Calculated electron affinity, ionisation energy and minimum direct gap for films that contain zinc

Listed here are 16 films that contain zinc with their electron affinity, ionisation energy and minimum direct gap. These are calculated values, obtained with HSE06 in VASP 6.6.1, not measurements. All structures were first relaxed with PBEsol. Only then were the listed properties calculated, with a different method.

| crystal | crystal structure | film | electron affinity (eV) | ionisation energy (eV) | minimum direct gap (eV) |
|---|---|---|---|---|---|
| La2Zn2SbPO2(100) | – | 8 Å, P at the surface | 1.682 | 3.09 | 1.4 |
| La2Zn2SbAsO2(100) | – | 8 Å, As at the surface | 1.747 | 3.21 | 1.5 |
| LaZnSbO(100) | – | 8 Å, Sb at the surface | 2.079 | 3.30 | 1.2 |
| ZnHg2Te2S(010) | Imm2 | 8.8 Å | 4.008 | 5.29 | 1.3 |
| MgZnHg3Te5(100) | Imm2 | 9.1 Å | 3.830 | 5.55 | 1.7 |
| ZnHgSe2(10-10) | P6_3mc | 10.8 Å | 4.482 | 5.78 | 1.3 |
| ZnSnN2(11-20) | P3m1 | 6.8 Å | 5.021 | 5.80 | 0.8 |
| ZnHgTeSe(11-20) | P3m1 | 8.6 Å | 4.014 | 5.94 | 1.9 |
| Zn2TeSe(11-20) | P3m1 | 8.3 Å | 3.132 | 6.03 | 2.9 |
| ZnCdHgSe3(11-20) | P3m1 | 4.2 Å | 3.566 | 6.18 | 2.6 |
| ZnSe(110) | zinc blende | 12.0 Å | 3.412 | 6.30 | 2.9 |
| Zn7Al7As2P5S7(11-20) | – | 13 Å, As at the surface | 3.793 | 6.33 | 2.8 |
| Zn2TeS(11-20) | P3m1 | 4.0 Å | 2.548 | 6.46 | 3.9 |
| Zn3SeS2(11-20) | P3m1 | 7.7 Å | 3.130 | 6.59 | 3.5 |
| Mg2ZnCdO4(11-20) | P3m1 | 6.6 Å | 3.514 | 6.72 | 3.2 |
| ZnS(110) | zinc blende | 7.6 Å | 3.045 | 6.77 | 3.7 |

The largest minimum direct gap in the table belongs to Zn2TeS(11-20) (3.9 eV). The smallest minimum direct gap belongs to ZnSnN2(11-20) (0.8 eV). As a rule, crystals with a larger minimum direct gap also have a higher ionisation energy, though the tendency is not strict. One exception is La2Zn2SbAsO2(100). Its minimum direct gap is larger than that of ZnSnN2(11-20) (1.5 eV against 0.8 eV), yet its ionisation energy is lower (3.21 eV against 5.80 eV). A mean minimum direct gap of 1.4 eV is found for the 3 crystals that contain lanthanum, against 2.5 eV for all other crystals in the table.